**Results for crystals of space group P-3m1 that contain oxygen: band gap, maximum atomic spin moment and mean nearest-neighbour distance**

The table lists band gap, maximum atomic spin moment and mean nearest-neighbour distance for 11 crystals of space group P-3m1 that contain oxygen. We compute all values with r2SCAN in VASP.

```
crystal     band gap (eV)  max. spin moment of an atom (μB)  mean nearest-neighbour distance (Å)
Gd2SeO2              2.20                               6.8                                2.447
Gd2O3                4.14                               6.8                                2.314
GdInO3               1.85                               6.7                                2.244
CsFeMo2O8            1.88                               4.2                                1.903
Ba2MnCoO6            0.00                               2.7                                2.076
Nd2O3                0.00                               2.7                                2.371
Ba3Ta2CoO9           0.00                               2.7                                2.165
Pr2O3                0.29                               1.8                                2.378
CsVMo2O8             0.00                               1.7                                1.906
Ba2SrV3O9            0.00                               1.1                                2.113
LaTiAl2O6            0.00                               0.9                                1.925
```

The band gap and the maximum atomic spin moment tend to rise together here: a larger band gap usually comes with a larger maximum atomic spin moment. Compare Pr2O3 with Ba2MnCoO6: the band gap of Pr2O3 is larger (0.29 eV against 0.00 eV), and still its maximum atomic spin moment is smaller, at 1.8 μB against 2.7 μB.

A close match in band gap (1.85 eV for GdInO3, 1.88 eV for CsFeMo2O8) goes with a clear difference in maximum atomic spin moment (6.7 μB against 4.2 μB). Averaged over the 3 crystals that contain gadolinium, the maximum atomic spin moment is 6.8 μB, against 2.2 μB for the rest.